Density of states near the Fermi level and work function of films that contain tantalum

The values in the following table are the density of states near the Fermi level and work function of 14 films that contain tantalum. I obtained them from RPBE calculations carried out in SIESTA. Before these calculations I relaxed the crystal structures with a different method, PBE.

| crystal | crystal structure | film | DOS within 0.2 eV of the Fermi level (states/eV per atom) | work function (eV) |
|---|---|---|---|---|
| HfTa2O6(10-10) | P-3m1 | 12.6 Å | 0.4 | 2.89 |
| TaV(100) | P2_1/m | 8.3 Å | 1.6 | 3.09 |
| TaNb5N6(10-10) | P-62m | 13.3 Å | 0.4 | 3.47 |
| Ta2NbC3(001) | Immm | 9.5 Å | 0.4 | 3.65 |
| TaNb3Ru4(010) | Cmmm | 12.0 Å | 0.9 | 3.82 |
| Ta3CN2(010) | Amm2 | 4.6 Å | 1.1 | 3.91 |
| Ta2NbN3(10-10) | P-62m | 17.7 Å | 0.3 | 3.92 |
| Ta2WMo2(010) | Cm | 9.1 Å | 0.9 | 4.15 |
| TaNbAsP(100) | Imm2 | 5.1 Å | 0.8 | 4.20 |
| Ta5Si2As3(100) | – | 9 Å, Si at the surface | 0.7 | 4.21 |
| Ta5Ge2As3(100) | – | 9 Å, Ge at the surface | 0.7 | 4.21 |
| Ta6CN5(010) | Amm2 | 13.7 Å | 0.3 | 4.27 |
| Ta2Pt6Si3Ge(100) | – | 8 Å, Ta at the surface | 0.4 | 4.47 |
| TaNb3O8(010) | Cmmm | 3.5 Å | 0.6 | 5.17 |

Sorting the crystals by density of states near the Fermi level brings no clear order into their work function. No crystal here exceeds the work function of TaNb3O8(010), which is 5.17 eV, and none falls below that of HfTa2O6(10-10), which is 2.89 eV.